The table below gives the band gap and surface energy of 17 films with (11-20) faces. All values were calculated with PBE in CP2K.

| crystal | crystal structure | film | band gap (eV) | surface energy (J/m²) |
|---|---|---|---|---|
| Al5Ni2(11-20) | R-3m | 5.7 Å | 0.0 | 1.32 |
| GaInSb2(11-20) | P3m1 | 9.1 Å | 0.9 | 0.29 |
| KLuF4(11-20) | R-3m | 5.9 Å | 5.8 | 0.27 |
| Ti2CN(11-20) | R-3m | 6.1 Å | 0.0 | 3.16 |
| Al2Ni(11-20) | P-3m1 | 5.6 Å | 0.0 | 1.43 |
| CaSi2(11-20) | CdI2 type | 7.7 Å | 0.0 | 0.82 |
| CdCu2Sn(11-20) | P-6m2 | 6.3 Å | 0.0 | 0.75 |
| AlGaInAs3(11-20) | P3m1 | 4.2 Å | 1.7 | 0.42 |
| Ru(11-20) | hcp | 5.4 Å | 0.0 | 3.39 |
| HfNbCN(11-20) | R3m | 9.6 Å | 0.0 | 2.82 |
| CaTiTeO2(11-20) | P3m1 | 5.5 Å | 0.9 | 0.34 |
| Nb3CN2(11-20) | P-6m2 | 9.0 Å | 0.0 | 2.78 |
| InCuSe2(11-20) | R3m | 6.2 Å | 0.3 | 0.30 |
| Si2Ge3C3(11-20) | P3m1 | 6.6 Å | 0.0 | 0.75 |
| WC(11-20) | wurtzite | 9.4 Å | 0.0 | 2.07 |
| GeTe(11-20) | R3m | 6.3 Å | 0.6 | 0.34 |
| ScCuS2(11-20) | P3m1 | 7.4 Å | 1.5 | 0.57 |

The highest surface energy in the table belongs to Ru(11-20), at 3.39 J/m². The lowest belongs to KLuF4(11-20), at 0.27 J/m². Crystals with a larger band gap mostly have a lower surface energy. Compare ScCuS2(11-20) with InCuSe2(11-20). The band gap of ScCuS2(11-20) is larger (1.5 eV against 0.3 eV), while its surface energy is higher (0.57 J/m² against 0.30 J/m²), contrary to the tendency.